## Crystals that contain oxygen: formation energy and transverse speed of sound

Table below has 9 crystals that contain oxygen. Columns: formation energy and transverse speed of sound. All values calculated with MACE-MPA-0 in MACE 0.3.16. Some of these crystals exist only on paper. Whether all of them can be made is not shown by these calculations.

| crystal | structure | formation energy (eV/atom) | transverse speed of sound (km/s) |
|---|---|---|---|
| MgTa2SiO8 | P2 | -2.9305 | 3.547 |
| LiGaO2 | P4_12_12 | -2.1548 | 3.333 |
| Ba3Sn2O7 | I4/mmm | -2.4148 | 3.045 |
| Ce2CuO4 | I4/mmm | -2.8363 | 2.776 |
| Zn4AsPH2O10 | P1 | -1.6916 | 2.578 |
| HfZn2O4 | spinel | -2.2899 | 2.491 |
| MgZnCd2S3O | Pm | -1.0004 | 2.042 |
| Na4PbO3 | Cc | -1.3772 | 1.770 |
| LiCuAg6O4 | I222 | -0.4385 | 1.623 |

Formation energy and transverse speed of sound tend to move in opposite directions here. There are exceptions. Not all pairs follow. For LiGaO2, formation energy is -2.1548 eV/atom and transverse speed of sound is 3.333 km/s. For Ce2CuO4, formation energy is -2.8363 eV/atom and transverse speed of sound is 2.776 km/s. So the higher formation energy comes with the higher transverse speed of sound here. The formation energy of LiCuAg6O4 is the highest here, -0.4385 eV/atom. That of MgTa2SiO8 is the lowest, -2.9305 eV/atom.